### Table of maximum zone-centre phonon frequency without LO shift and density for crystals that contain tungsten

I calculated the maximum zone-centre phonon frequency without LO shift and density of 9 crystals that contain tungsten with MACE-MPA-0, using MACE, and put the results in the table below. The mean atomic mass isn't a calculated result. It follows directly from the formula.

| crystal | max. phonon at Γ, no LO shift (cm⁻¹) | density (g/cm³) | mean atomic mass (u) |
|---|---|---|---|
| Ir3W (Cu3Au type) | 160.7 | 21.52 | 190.12 |
| HfCoW (Fmmm) | 207.4 | 14.81 | 140.42 |
| W4Si7Ge (Amm2) | 397.6 | 10.14 | 83.72 |
| WN (NiAs type) | 597.2 | 16.52 | 98.92 |
| HfWC2 (R-3m) | 651.0 | 14.28 | 96.59 |
| Hf2Ta3WC6 (Cm) | 732.4 | 13.98 | 96.31 |
| W2MoO9 (P4/mmm) | 818.1 | 5.86 | 50.64 |
| W3TeO12 (Pmmm) | 954.1 | 6.32 | 54.44 |
| W3MoO12 (P4) | 1022.4 | 6.06 | 52.47 |

The maximum zone-centre phonon frequency without LO shift ranges from 160.7 cm⁻¹ for Ir3W up to 1022.4 cm⁻¹ for W3MoO12. As a rough trend, the entries with a higher mean atomic mass have a lower maximum zone-centre phonon frequency without LO shift.

It doesn't hold for every pair. For HfWC2 I get a mean atomic mass of 96.59 u and a maximum zone-centre phonon frequency without LO shift of 651.0 cm⁻¹, for W4Si7Ge a mean atomic mass of 83.72 u and a maximum zone-centre phonon frequency without LO shift of 397.6 cm⁻¹, so HfWC2 has the higher mean atomic mass but its maximum zone-centre phonon frequency without LO shift is higher. The 3 crystals that contain oxygen have a mean maximum zone-centre phonon frequency without LO shift of 931.5 cm⁻¹, the others one of 457.7 cm⁻¹.